Calculated band gap and elastic constant C13 for a set of crystals that contain tellurium

Here we give the band gap and elastic constant C13 for 8 crystals that contain tellurium. These are calculated values, obtained with r2SCAN+D3(BJ) in the unnamed code. Keep in mind that the mean atomic mass is taken from the formula and is not an output of the calculations.

| crystal | band gap (eV) | mean atomic mass (u) | C13 (GPa) |
|---|---|---|---|
| SrZrTeO2 (P4/mmm) | 2.0 | 67.7 | 19.3 |
| Zn3TeS2 (I-4m2) | 1.7 | 64.6 | 55.9 |
| Al4TeSeS2 (P3m1) | 0.8 | 47.3 | 9.1 |
| InGeTe3 (P-31m) | 0.8 | 114.0 | 9.3 |
| MoTeSe (P-6m2) | 0.5 | 100.8 | 11.7 |
| InSbTeSe2 (R3m) | 0.4 | 104.4 | 18.6 |
| GaGeTe3 (P-31m) | 0.3 | 105.0 | 8.3 |
| ZnHgTeSe (R3m) | 0.2 | 118.1 | 34.5 |

We see no consistent pattern linking band gap to elastic constant C13 among these crystals. The elastic constant C13 ranges from 8.3 GPa for GaGeTe3 to 55.9 GPa for Zn3TeS2.